For each of 14 crystals that contain mercury the table gives volume per atom, maximum atomic spin moment and formation energy from PBE+U calculations run in VASP.

\begin{tabular}{lrrr}
\hline
crystal & volume per atom (Å³) & max. spin moment of an atom (μB) & formation energy (eV/atom) \\
\hline
V2HgP2O10 (Fdd2) & 11.60 & 1.1 & -2.350 \\
V3FeHgO10 (C2/m) & 14.06 & 3.7 & -1.885 \\
Cr2Al2HgO7 (C2/c) & 13.92 & 2.9 & -2.279 \\
EuHgO2 (P6\_322) & 19.13 & 6.7 & -1.918 \\
V2CdHgO7 (Ima2) & 12.25 & 0.0 & -1.867 \\
CrHg2OF5 (P3\_1) & 15.12 & 2.9 & -1.999 \\
NiHg3O4 (P6\_3mc) & 16.53 & 1.9 & -0.560 \\
V2HgO4 (I4\_1/a) & 12.75 & 1.9 & -1.983 \\
LiNiHgF6 (P-31c) & 12.81 & 2.3 & -2.152 \\
V2Zn2Hg2O9 (P-3c1) & 13.47 & 0.0 & -1.590 \\
VMnHg2F10 (P2\_1/c) & 15.54 & 3.9 & -2.437 \\
Ba2FeHg2F10 (C2/m) & 16.10 & 3.8 & -2.830 \\
CsFeHgF6 (Imma) & 18.40 & 4.4 & -2.489 \\
CsNiHgF6 (Imma) & 17.30 & 2.3 & -2.164 \\
\hline
\end{tabular}

- In this table, a larger volume per atom usually comes with a larger maximum atomic spin moment.
- The tendency fails for NiHg3O4 compared with V3FeHgO10. Its volume per atom is larger (16.53 Å³ against 14.06 Å³), but its maximum atomic spin moment is smaller (1.9 μB against 3.7 μB).
- Crystals that contain vanadium (6 in the table) average 1.8 μB in maximum atomic spin moment, while the others average 3.4 μB.